# Lattice thermal conductivity at 300 K, transverse speed of sound, Poisson's ratio and mean nearest-neighbour distance of crystals of three elements

The table lists lattice thermal conductivity at 300 K, transverse speed of sound, Poisson's ratio and mean nearest-neighbour distance for 8 crystals of three elements, all calculated at the PET-MAD-S 1.6 level with UPET 0.3.1.

| crystal | structure | lattice thermal conductivity at 300 K (W/(m K)) | transverse speed of sound (km/s) | Poisson's ratio | mean nearest-neighbour distance (Å) |
|---|---|---|---|---|---|
| SiGe5N8 | R-3m | 45 | 5.394 | 0.20 | 1.90 |
| Al2GaP3 | Imm2 | 42 | 4.049 | 0.25 | 2.37 |
| AlGa2As3 | I-4m2 | 33 | 2.910 | 0.25 | 2.45 |
| Ga5As4P | Imm2 | 28 | 2.878 | 0.23 | 2.42 |
| Si3Ge4Pb | R3m | 15 | 2.666 | 0.27 | 2.44 |
| AlGa2N3 | P-3m1 | 11 | 5.074 | 0.23 | 2.07 |
| Zn5Cd2Se7 | R3m | 6 | 2.098 | 0.31 | 2.48 |
| Cd6SeS5 | P3m1 | 6 | 1.742 | 0.38 | 2.55 |

The Poisson's ratio ranges from 0.20 for SiGe5N8 to 0.38 for Cd6SeS5. Crystals with a higher Poisson's ratio mostly have a larger mean nearest-neighbour distance as well, though not in every case.

Al2GaP3 and Ga5As4P go against this: Al2GaP3 has the higher Poisson's ratio (0.25 against 0.23), yet its mean nearest-neighbour distance is smaller, 2.37 Å against 2.42 Å. Averaged over the 4 crystals that contain gallium, the Poisson's ratio is 0.24, against 0.29 for the rest.